### Data set of crystals that contain calcium: densities

The densities listed here for 10 crystals that contain calcium are calculated values. We obtained them with PBEsol in SIESTA 5.4.2. Unlike the other columns, the mean atomic mass does not come from the calculations but from the formula of each crystal.

| crystal | mean atomic mass (u) | density (g/cm³) |
|---|---|---|
| Ca4Li5Al3 (P2/m) | 23 | 1.65 |
| Ca3MgO4 (Cmmm) | 26 | 3.43 |
| CaCo2S4 (spinel) | 41 | 3.82 |
| CaCdF4 (R-3m) | 38 | 4.78 |
| Ca3ZrSn2O9 (Cmmm) | 40 | 4.86 |
| CaY2CrO6 (R-3) | 37 | 4.89 |
| CaMgTe2Se8 (I-4) | 79 | 5.04 |
| CaGa5 (F-43m) | 65 | 5.48 |
| CaPd2Si2 (I4/mmm) | 62 | 5.98 |
| CaNb2PbO6 (Amm2) | 53 | 6.86 |

As a rule, the mean atomic mass is higher where the density is higher. This is a tendency, not a strict law. CaY2CrO6 and CaCo2S4 are an example where the tendency fails: the density of CaY2CrO6 is higher (4.89 g/cm³ against 3.82 g/cm³), and still its mean atomic mass, 37 u, is lower than the 41 u found for CaCo2S4. The atoms of CaCo2S4 are heavier than those of CaY2CrO6, but each takes up 17.76 Å³, against 12.41 Å³ in CaY2CrO6. That is why CaCo2S4 has the lower density. The density ranges from 1.65 g/cm³ for Ca4Li5Al3 to 6.86 g/cm³ for CaNb2PbO6.